Below are the formation energy and density of 10 crystals of space group Cm. All values come from SevenNet-0+D3(BJ) calculations run in SevenNet.

```
crystal     formation energy (eV/atom)  density (g/cm³)
ZrTi3S4O4                       −2.151            3.171
ZrTi3S7O                        −1.519            3.369
CdH2O2                          −1.136            4.845
GaAlSb2                         −0.094            4.864
In2SiGeO7                       −2.036            5.258
ScSb3Te5Se                      −0.408            6.541
SrCaSnPbO6                      −2.104            6.560
Bi3SbTe4S2                      −0.294            7.271
Bi2Te2Se                        −0.297            7.804
ZrTa2HgO8                       −2.513            8.050
```

Here, density seems unrelated to formation energy.